The formation energy, density and mean nearest-neighbour distance given here for 9 crystals that contain tantalum are results of PET-OMAD-S calculations carried out with UPET. Mean atomic masses are taken from the chemical formula and are not results of the calculations.

```
crystal            formation energy (eV/atom)  density (g/cm³)  mean nearest-neighbour distance (Å)  mean atomic mass (u)
HfTaV2N4 (P3m1)                        -1.367           11.145                               2.1085                    65
Ta3Nb5N8 (Imm2)                        -1.324           11.125                               2.1857                    70
Ta2NbCN2 (Amm2)                        -0.986           11.938                               2.1005                    82
Ta2NbC3 (I4/mmm)                       -0.672           12.381                               2.2032                    82
ZrTi2TaSi4 (Cmmm)                      -0.530            6.476                               2.6198                    60
Ta3WSi2 (Fmm2)                         -0.510           14.077                               2.5668                   130
Ti2TaNbAl8 (Cm)                        -0.372            5.161                               2.6980                    49
TaAl2Pt (I4/mmm)                       -0.292           11.348                               2.7640                   107
TiTa (WC type)                          0.115           10.920                               2.8956                   114
```

The highest density in the table is found for Ta3WSi2 (14.077 g/cm³), the lowest for Ti2TaNbAl8 (5.161 g/cm³). A tendency is seen for the density to be higher in crystals whose mean atomic mass is higher. TiTa does not follow this tendency. Compared with Ta2NbCN2, it has the higher mean atomic mass (114 u against 82 u), but the lower density (10.920 g/cm³ against 11.938 g/cm³). TiTa is less dense than Ta2NbCN2 even though its atoms are heavier. This is explained by the volume per atom, which is 17.397 Å³ for TiTa and 11.471 Å³ for Ta2NbCN2. For the 3 crystals that contain titanium, the density averages 7.519 g/cm³. The remaining crystals average 12.002 g/cm³.